# Computed electron–phonon coupling constant and elastic constant C44 for a set of crystals of the Cu3Au type

This entry collects electron–phonon coupling constant and elastic constant C44 for 15 crystals of the Cu3Au type. The values come from r2SCAN calculations carried out in the unnamed plane-wave code.

```
crystal  electron–phonon coupling λ  C44 (GPa)
NbRh3                          0.26      192.6
YIn3                           0.50       29.1
TaRh3                          0.24      202.8
ZrIr3                          0.32      213.7
Cu3Au                          0.16       74.8
ZnPt3                          0.57      100.2
ZrAl3                          0.40       82.0
YPt3                           0.28       94.7
ScAl3                          0.20       80.4
NiMo3                          0.60      139.1
NiW3                           0.56      157.1
YSn3                           1.28       28.7
LiAl3                          0.38       45.7
ScIn3                          0.54       23.0
YAl3                           0.25       69.8
```

ZrIr3 has the highest elastic constant C44 in the table, at 213.7 GPa, while ScIn3 has the lowest, at 23.0 GPa. Within this set, the elastic constant C44 and the electron–phonon coupling constant vary largely independently of each other.